This table collects ionisation energy, minimum direct gap and electron affinity for 11 films with (110) faces that contain nitrogen, all obtained from HSE06@PBE calculations in GPAW. The crystal structures were relaxed beforehand with a different method, PBEsol.

| crystal | crystal structure | film | ionisation energy (eV) | minimum direct gap (eV) | electron affinity (eV) |
|---|---|---|---|---|---|
| BN(110) | zinc blende | 6.4 Å | 7.53 | 4.048 | 3.786 |
| GaN(110) | zinc blende | 9.5 Å | 6.66 | 2.840 | 3.830 |
| AlN(110) | zinc blende | 10.8 Å | 6.54 | 4.067 | 2.663 |
| Si4PN3O2(110) | – | 9 Å, P at the surface | 6.41 | 2.948 | 3.484 |
| GaIn2N3(110) | – | 11 Å, Ga at the surface | 6.28 | 0.936 | 5.346 |
| Ga2InN3(110) | Cmc2_1 | 9.9 Å | 6.24 | 2.139 | 4.119 |
| BC2N(110) | P222_1 | 10.2 Å | 5.99 | 1.225 | 4.765 |
| Si4AsN3O2(110) | – | 9 Å, As at the surface | 5.95 | 2.186 | 4.446 |
| HfNF(110) | half-Heusler | 5.4 Å | 5.71 | 4.112 | 1.679 |
| Si4SbN3O2(110) | – | 9 Å, Sb at the surface | 5.33 | 2.428 | 4.135 |
| LiZnN(110) | half-Heusler | 6.9 Å | 3.82 | 1.536 | 2.288 |

As a rule, the electron affinity is smaller for the crystals whose minimum direct gap is larger. The tendency does not hold for GaN(110) and LiZnN(110). Although GaN(110) has the larger minimum direct gap, 2.840 eV against 1.536 eV, its electron affinity of 3.830 eV is larger than the 2.288 eV of LiZnN(110). Averaged over the 3 crystals that contain gallium, the electron affinity is 4.432 eV. Over the remaining crystals it is 3.406 eV.